### Crystals that contain lanthanum and their calculated density of states near the Fermi level, mean nearest-neighbour distance and density

The density of states near the Fermi level, mean nearest-neighbour distance and density of the 12 crystals that contain lanthanum in the following table are calculated values, obtained with PBEsol as implemented in VASP 6.6.1. The mean atomic mass listed in the table is not a result of the calculations but follows directly from the chemical formula.

\begin{tabular}{lrrrrr}
\hline
crystal & structure & DOS within 0.2 eV of the Fermi level (states/eV per atom) & mean nearest-neighbour distance (Å) & mean atomic mass (u) & density (g/cm³) \\
\hline
LaNbS4 & I-4m2 & 0.13 & 2.470 & 60.0 & 3.63 \\
LaSc2TiO6 & R32 & 0.44 & 2.023 & 37.3 & 5.02 \\
SrLaBi & Imm2 & 1.12 & 3.366 & 145.2 & 6.88 \\
La2NiGeO6 & P4/mmm & 0.13 & 2.029 & 50.5 & 7.42 \\
LiLaTa2O6 & P4/mmm & 0.27 & 2.149 & 60.4 & 7.89 \\
CaLaPd4As4 & C2/m & 0.38 & 2.652 & 90.4 & 7.98 \\
La2IrSn4 & Amm2 & 0.57 & 2.862 & 135.0 & 8.59 \\
LaRh2Ge2 & I4/mmm & 0.53 & 2.606 & 98.0 & 8.94 \\
LaInRh2Sb & I4mm & 0.70 & 2.738 & 116.3 & 8.97 \\
LaBi2 & Cmmm & 0.53 & 3.317 & 185.6 & 9.98 \\
LaInAu2 & Heusler & 0.48 & 3.078 & 161.9 & 11.97 \\
La2Au4HgGe & R-3m & 0.44 & 2.953 & 167.4 & 12.68 \\
\hline
\end{tabular}

Similar mean nearest-neighbour distances, 3.366 Å for SrLaBi and 3.317 Å for LaBi2, go here with distinctly different densities of states near the Fermi level, 1.12 states/eV per atom and 0.53 states/eV per atom. In general, a larger mean nearest-neighbour distance goes along with a higher density of states near the Fermi level in this set. The tendency does not hold for every pair. LaNbS4 has the larger mean nearest-neighbour distance (2.470 Å against 2.023 Å for LaSc2TiO6), yet its density of states near the Fermi level of 0.13 states/eV per atom is lower than that of LaSc2TiO6, at 0.44 states/eV per atom. A mean density of states near the Fermi level of 0.28 states/eV per atom is found for the 3 crystals that contain oxygen, against 0.54 states/eV per atom for all other entries. Whether every crystal listed here can be made is not something these calculations reveal, and some are known only as computed structures.